### Data brief on crystals that contain magnesium: minimum direct gap and phonon-limited hole mobility at 300 K

This brief covers 10 crystals that contain magnesium. The minimum direct gap and phonon-limited hole mobility at 300 K in the table come from my r2SCAN calculations in VASP 6.6.1. The mobility also draws on other calculations: HSE06 bands from VASP, and GGA electron–phonon couplings from Quantum ESPRESSO.

```
crystal               minimum direct gap (eV)  hole mobility at 300 K (cm²/(V s))
Mg2Si (antifluorite)                      2.5                              165.35
BaMg2Sb2 (P-3m1)                          1.9                              147.17
MgZrInIr (F-43m)                          1.5                               92.93
MgZrAlIr (F-43m)                          1.7                               76.27
Mg2TeSe (R-3m)                            1.9                               60.58
LiMgP (half-Heusler)                      3.1                               48.44
MgTe (NiAs type)                          2.7                               48.18
BaMg2P2 (I4/mmm)                          1.6                               31.94
BaMg2Sb2 (I4/mmm)                         1.0                               29.67
MgSe (rock salt)                          3.4                               22.79
```

I find no clear link between the minimum direct gap and the phonon-limited hole mobility at 300 K for these crystals.